# Crystals of three elements: minimum direct gaps

The minimum direct gaps given here for 13 crystals of three elements are calculated values (PBE, Quantum ESPRESSO). Mean atomic masses were computed from the formula of each crystal and are not results of the calculations.

```
crystal           mean atomic mass (u)  minimum direct gap (eV)
Li4CuF5 (R-3m)                    18.6                    0.987
LuGa3O6 (R3)                      48.0                    2.881
WMoO6 (Pmma)                      47.0                    0.210
Li4AgI5 (I4/mmm)                  77.0                    2.693
Ga3In2P5 (Imm2)                   59.4                    0.888
Mn2PI (R-3m)                      66.9                    0.806
Cd2SnF6 (I4/mmm)                  50.8                    2.756
Ba3PbS4 (Pm-3m)                   93.4                    1.777
ZrHfSe4 (I4_1/a)                  97.6                    0.736
Ga3AlN4 (Pm-3m)                   36.5                    1.049
Ga6AsP5 (Pmm2)                    54.0                    1.251
CdHgS2 (Pmn2_1)                   94.3                    0.189
La3LuO6 (Pm)                      68.8                    4.080
```

- With 4.080 eV, the minimum direct gap of La3LuO6 is the largest in the set. With 0.189 eV, that of CdHgS2 is the smallest.
- The minimum direct gap and the mean atomic mass show no systematic relation here.
- The mean minimum direct gap is 2.390 eV over the 3 entries that contain oxygen and 1.313 eV over all other entries.